Record of effective hole mass, effective electron mass, band gap and formation energy for crystals of space group P-3m1 that contain fluorine

The table below lists the effective hole mass, effective electron mass, band gap and formation energy of 6 crystals of space group P-3m1 that contain fluorine, all calculated with PBEsol in VASP 6.6.1. Band gaps from PBEsol are usually smaller than measured ones.

```
crystal	hole mass (mₑ)	electron mass (mₑ)	band gap (eV)	formation energy (eV/atom)
Cs3CdPb2F9	1.10	0.7	3.6	-2.4925
Cs3Cd2PbF9	1.07	0.5	3.1	-2.4755
K9Te3H2F	0.89	0.5	3.0	-1.0401
K9Te3HF2	0.81	0.4	2.8	-1.3793
In2AgF3	0.45	0.3	0.3	-1.2953
Ca2PF	0.42	0.2	0.4	-1.8657
```

The effective hole mass ranged from 0.42 mₑ for Ca2PF up to 1.10 mₑ for Cs3CdPb2F9. A larger effective hole mass tended to go with a larger effective electron mass in this table.